### The band gaps of some crystals of space group Pmm2 that contain selenium

We calculated the band gaps of 12 crystals of space group Pmm2 that contain selenium with PBE. The calculations were run in GPAW. The results are in the table. The structures used here come from an earlier relaxation with PBEsol. The mean atomic mass follows from the formula alone. It is not a result of the calculations.

\begin{tabular}{lrr}
\hline
crystal & band gap (eV) & mean atomic mass (u) \\
\hline
Cd2Hg2Te2SeS & 0.00 & 124 \\
Zn2BeHgTe2Se2 & 0.42 & 94 \\
Nb2Se5 & 0.00 & 83 \\
Zr3TiSe8 & 0.23 & 79 \\
Cu3TeSe & 0.00 & 79 \\
Ge3SnSe3S & 0.00 & 76 \\
CsGaSeO & 0.00 & 74 \\
Zn4TeSe2S & 1.14 & 72 \\
Zn4TeSeS2 & 1.22 & 67 \\
MgCdSeS & 1.68 & 62 \\
Mg4TeSe2S & 1.86 & 52 \\
Mg3ZnSeS3 & 2.67 & 39 \\
\hline
\end{tabular}

The mean band gap is 2.07 eV for the 3 crystals that contain magnesium. It is 0.33 eV for the other crystals. Crystals with a larger band gap mostly have a lower mean atomic mass. This is a trend, not a strict rule. The trend does not hold for Zn2BeHgTe2Se2 and Ge3SnSe3S. Zn2BeHgTe2Se2 has a band gap of 0.42 eV and Ge3SnSe3S one of 0.00 eV. Still, the mean atomic mass of Zn2BeHgTe2Se2 is higher: 94 u against 76 u. Measured band gaps are usually larger than those calculated with PBE. Not all of these crystals may be possible to make. Calculations like these cannot tell. Some exist only on paper.